## Calculated maximum shift of a host atom and defect formation energy for point defects in crystals that contain hafnium

Each row is one of 18 point defects in crystals that contain hafnium, with its calculated maximum shift of a host atom and defect formation energy. The method was PET-OMat-S, and the program was UPET.

```json
[
  {"crystal": "Hf3TeS5", "crystal structure": "–", "defect": "Hf vacancy (6-fold site), sheet, cell of 26 atoms", "max. shift of a host atom (Å)": 1.14, "defect formation energy (eV)": 6.06},
  {"crystal": "ZrHf2TiO8", "crystal structure": "P-42m", "defect": "Hf vacancy, cell of 47 atoms", "max. shift of a host atom (Å)": 0.38, "defect formation energy (eV)": 15.79},
  {"crystal": "ZrHfSi2O8", "crystal structure": "I-4", "defect": "Si vacancy (site 2 of 2), cell of 59 atoms", "max. shift of a host atom (Å)": 0.21, "defect formation energy (eV)": 13.44},
  {"crystal": "HfGe2", "crystal structure": "Cmcm", "defect": "Hf vacancy, cell of 29 atoms", "max. shift of a host atom (Å)": 0.15, "defect formation energy (eV)": 2.51},
  {"crystal": "HfV2Si", "crystal structure": "Heusler", "defect": "Si vacancy, cell of 31 atoms", "max. shift of a host atom (Å)": 0.15, "defect formation energy (eV)": 4.67},
  {"crystal": "HfTi2CN2", "crystal structure": "I4/mmm", "defect": "Ti vacancy, cell of 29 atoms", "max. shift of a host atom (Å)": 0.15, "defect formation energy (eV)": 3.82},
  {"crystal": "HfFe2", "crystal structure": "cubic Laves", "defect": "Fe-on-Hf antisite, cell of 24 atoms", "max. shift of a host atom (Å)": 0.14, "defect formation energy (eV)": 1.60},
  {"crystal": "HfTaNbC3", "crystal structure": "I4mm", "defect": "Nb vacancy, cell of 29 atoms", "max. shift of a host atom (Å)": 0.11, "defect formation energy (eV)": 4.64},
  {"crystal": "HfSi", "crystal structure": "Pnma", "defect": "Hf vacancy, cell of 31 atoms", "max. shift of a host atom (Å)": 0.10, "defect formation energy (eV)": 3.39},
  {"crystal": "HfTi2NbN4", "crystal structure": "Pmm2", "defect": "Ti vacancy (site 2 of 2), cell of 31 atoms", "max. shift of a host atom (Å)": 0.10, "defect formation energy (eV)": 2.51},
  {"crystal": "Hf3TiSe8", "crystal structure": "–", "defect": "Ti-on-Hf antisite, sheet, cell of 36 atoms", "max. shift of a host atom (Å)": 0.08, "defect formation energy (eV)": 0.78},
  {"crystal": "HfPdSn", "crystal structure": "half-Heusler", "defect": "Pd-on-Sn antisite, cell of 24 atoms", "max. shift of a host atom (Å)": 0.08, "defect formation energy (eV)": 1.73},
  {"crystal": "HfMoN2", "crystal structure": "P-6m2", "defect": "Hf vacancy, cell of 35 atoms", "max. shift of a host atom (Å)": 0.08, "defect formation energy (eV)": -0.03},
  {"crystal": "ZrHf3N4", "crystal structure": "P4/mmm", "defect": "N vacancy (next to 2 Hf and 4 Zr), cell of 31 atoms", "max. shift of a host atom (Å)": 0.06, "defect formation energy (eV)": 3.16},
  {"crystal": "HfN", "crystal structure": "NiAs type", "defect": "N vacancy, cell of 35 atoms", "max. shift of a host atom (Å)": 0.06, "defect formation energy (eV)": 3.41},
  {"crystal": "HfB2", "crystal structure": "P6/mmm", "defect": "H interstitial, cell of 25 atoms", "max. shift of a host atom (Å)": 0.05, "defect formation energy (eV)": 1.37},
  {"crystal": "Hf2Ti2CN3", "crystal structure": "R3m", "defect": "Hf-on-Ti antisite (next to 6 N), cell of 32 atoms", "max. shift of a host atom (Å)": 0.04, "defect formation energy (eV)": -0.17},
  {"crystal": "Zr2HfTi2N5", "crystal structure": "C2/m", "defect": "Hf-on-Zr antisite, cell of 30 atoms", "max. shift of a host atom (Å)": 0.04, "defect formation energy (eV)": -0.11}
]
```

Maximum shift of a host atom and defect formation energy go together, as a rule. A larger maximum shift of a host atom mostly comes with a higher defect formation energy. Compare the Fe-on-Hf antisite in HfFe2 with the N vacancy in HfN. The maximum shift of a host atom is 0.14 Å for the Fe-on-Hf antisite in HfFe2 and 0.06 Å for the N vacancy in HfN. The defect formation energy is 1.60 eV and 3.41 eV. So the Fe-on-Hf antisite in HfFe2 has the larger maximum shift of a host atom and yet the lower defect formation energy. All defects here carry no charge. Energies refer to atoms exchanged with the pure elements.